### The maximum gap near the Fermi level and maximum shift of a host atom of point defects in crystals that contain nitrogen

The calculations cover 11 point defects in crystals that contain nitrogen. They were run with r2SCAN in the unnamed code. The table collects the resulting maximum gap near the Fermi level and maximum shift of a host atom.

| crystal | crystal structure | defect | max. gap near the Fermi level (eV) | max. shift of a host atom (Å) |
|---|---|---|---|---|
| ScInN2 | R-3m | Sc-on-In antisite, cell of 28 atoms | 2.1 | 0.053 |
| Al2GaInN4 | Cm | Ga vacancy (site 2 of 2), cell of 31 atoms | 0.6 | 0.228 |
| AlGa2N3 | P6_3mc | Al vacancy, cell of 47 atoms | 0.9 | 0.271 |
| Y2GaInN4 | R-3m | In-on-Ga antisite, cell of 32 atoms | 2.2 | 0.064 |
| AlN | wurtzite | O interstitial, cell of 49 atoms | 4.7 | 0.555 |
| Sc3AlN4 | I4/mmm | Sc-on-Al antisite, cell of 32 atoms | 0.6 | 0.099 |
| Y3Sc4N7 | C2/m | F interstitial, cell of 43 atoms | 0.7 | 0.341 |
| ScGaN2 | R-3m | N vacancy, cell of 27 atoms | 1.1 | 0.053 |
| ScAlIn3N5 | R3m | O interstitial, cell of 31 atoms | 0.9 | 0.626 |
| GaAlN2 | R-3m | N vacancy, cell of 51 atoms | 2.6 | 0.103 |
| LiGe2N3 | Cmc2_1 | Li interstitial, cell of 37 atoms | 3.4 | 0.791 |

Split the table into two groups. The 5 crystals that contain scandium average 1.1 eV in maximum gap near the Fermi level. The rest average 2.4 eV. The maximum shift of a host atom and the maximum gap near the Fermi level show no clear relation in this table.